# Calculated band gaps for crystals that contain molybdenum

For 20 crystals that contain molybdenum I computed the band gaps using PBE0@PBE as implemented in GPAW. The values are collected below. Before these calculations I relaxed the structures with PBEsol. The column with mean atomic mass is taken from the formula, not from any calculation.

\begin{tabular}{lrrr}
\hline
crystal & structure & band gap (eV) & mean atomic mass (u) \\
\hline
Mg2WMoH4O10 & P1 & 6.78 & 27 \\
MgMoH2O5 & P-1 & 6.64 & 22 \\
BeMoO4 & F-43m & 6.51 & 28 \\
Li2ZrMoO6 & R3 & 5.22 & 30 \\
Na2MoSnO6 & R-3 & 4.90 & 36 \\
Sr2ZnMoO6 & Fm-3m & 4.76 & 43 \\
Na2ZrMoO6 & R3 & 4.51 & 33 \\
Na2HfMoO6 & R3 & 4.32 & 42 \\
HfMoO4 & P4/mmm & 3.26 & 56 \\
MoSnO5 & Pmn2\_1 & 3.17 & 42 \\
WMoO6 & P4cc & 3.09 & 47 \\
WMoO6 & P4/n & 3.02 & 47 \\
ZrMoO5 & Pm & 3.00 & 38 \\
W3MoO12 & P4 & 2.97 & 52 \\
W2MoO9 & Cmmm & 2.48 & 51 \\
WMoO6 & P6/mmm & 2.48 & 47 \\
WMoO6 & Pmm2 & 2.44 & 47 \\
WMoO6 & P4mm & 2.41 & 47 \\
WMoO6 & P2\_1/c & 2.36 & 47 \\
W3MoS12 & P4 & 2.08 & 65 \\
\hline
\end{tabular}

As a rule, a higher mean atomic mass goes with a smaller band gap in this table. Compare HfMoO4 with WMoO6 (P6/mmm): the first has the higher mean atomic mass (56 u against 47 u) and still the larger band gap (3.26 eV against 2.48 eV). Mg2WMoH4O10 has the largest band gap in the table, 6.78 eV, and W3MoS12 the smallest, 2.08 eV. Mean band gap: 3.01 eV over the 10 crystals that contain tungsten, 4.63 eV over the rest.